Here are 10 crystals that contain zirconium with their Fermi velocity and formation energy, all calculated with PBEsol in VASP.

```
crystal,structure,mean Fermi velocity (×10⁵ m/s),formation energy (eV/atom)
ErZrHf2,Pmm2,1.231,0.0555
ZrAs,wurtzite,1.621,-0.3355
Y2ZrNb,Pmm2,2.482,0.2448
Zr2Cd,I4/mmm,3.600,-0.1444
Zr2Au,I4/mmm,4.321,-0.4384
CaZrAsBr,Pmmm,5.072,-0.9559
ZrMoCN,R3m,5.078,-0.8492
ZrHfNO,R3m,7.051,-2.2546
ZrWC2,P4/mmm,7.473,-0.3789
LuZrN2,R-3m,8.402,-1.9939
```

ZrHfNO has the lowest formation energy, -2.2546 eV/atom, and Y2ZrNb the highest, 0.2448 eV/atom. I see a tendency for the Fermi velocity to be lower in crystals whose formation energy is higher. Compare ZrWC2 with CaZrAsBr. The formation energy is -0.3789 eV/atom for ZrWC2 and -0.9559 eV/atom for CaZrAsBr. The Fermi velocity is 7.473 ×10⁵ m/s and 5.072 ×10⁵ m/s. So ZrWC2 has the higher formation energy and yet the higher Fermi velocity. The crystals that contain nitrogen (3 of them) have a mean formation energy of -1.6992 eV/atom, the others one of -0.2790 eV/atom.